The density and mean nearest-neighbour distance of 8 crystals of four elements have been calculated with MACE-MPA-0, using MACE 0.3.16. The results are collected in the following table. It should be kept in mind that the mean atomic mass is given by the formula alone.

```
crystal     structure  mean atomic mass (u)  density (g/cm³)  mean nearest-neighbour distance (Å)
AlGaSiO5           Pc                    26            3.663                                 1.73
Ba2TlPCl2       P-6m2                    97            4.448                                 3.28
SrMgTeSe          R3m                    80            4.607                                 2.97
Ga6Sb3AsP2       P31m                    77            4.921                                 2.48
TiIrMo2O8        P2/m                    47            6.688                                 2.00
Zr2HfGeO8       I-42m                    47            6.900                                 1.97
LuIn2BiO6       P-3m1                    71            7.975                                 2.17
TaPb2BiO6        C2/m                    90            9.649                                 2.16
```

Of all entries, Ba2TlPCl2 has the largest mean nearest-neighbour distance, at 3.28 Å, while AlGaSiO5 has the smallest, at 1.73 Å. A tendency is seen for the mean nearest-neighbour distance to rise with the mean atomic mass: a higher mean atomic mass mostly goes with a larger mean nearest-neighbour distance. An exception is found in TaPb2BiO6 and Ga6Sb3AsP2: the mean atomic mass of TaPb2BiO6 is higher (90 u against 77 u), yet its mean nearest-neighbour distance is smaller (2.16 Å against 2.48 Å).